So we have 14 crystals of four elements. For each, the table shows the effective hole mass, elastic constant C11, shear modulus and elastic constant C12, calculated with r2SCAN. The code was the unnamed code.

| crystal | structure | hole mass (mₑ) | C11 (GPa) | shear modulus (GPa) | C12 (GPa) |
|---|---|---|---|---|---|
| LaYAl2O6 | P4/mmm | 1.28 | 378.3 | 146 | 140 |
| LuAlGa2O6 | R3 | 2.74 | 372.0 | 91 | 176 |
| Y2Sc5AlN8 | P4/mmm | 0.37 | 366.2 | 148 | 100 |
| YAlInN3 | P3m1 | 0.73 | 336.1 | 94 | 150 |
| AlGa2InO6 | P-3m1 | 1.75 | 315.3 | 81 | 206 |
| Ca2ZrTiO6 | P4/mmm | 1.46 | 310.5 | 101 | 144 |
| ZnBe3SeS3 | R3m | 0.46 | 158.9 | 53 | 48 |
| Ga2CuPSe2 | I-4m2 | 0.25 | 136.6 | 38 | 32 |
| AlGa2In3As6 | P31m | 0.11 | 112.4 | 35 | 43 |
| AlGaAg2S4 | I-4 | 0.74 | 91.2 | 20 | 61 |
| ZnCd2Se2S | I-4m2 | 0.28 | 90.8 | 20 | 33 |
| MgCd3Se2S2 | P3m1 | 0.40 | 77.8 | 17 | 46 |
| MgCdHgSe3 | P3m1 | 0.20 | 76.3 | 15 | 40 |
| RbSr2AsBr2 | P-6m2 | 0.87 | 45.4 | 14 | 20 |

Which crystal has the largest effective hole mass? That's LuAlGa2O6, at 2.74 mₑ. The smallest belongs to AlGa2In3As6, at 0.11 mₑ. Put the elastic constant C12 next to the effective hole mass. Mostly, when one goes up, so does the other. The trend isn't perfect. Compare Y2Sc5AlN8 with RbSr2AsBr2. Elastic constant C12: 100 GPa and 20 GPa. Effective hole mass: 0.37 mₑ and 0.87 mₑ. So Y2Sc5AlN8 has the higher elastic constant C12, but its effective hole mass is smaller.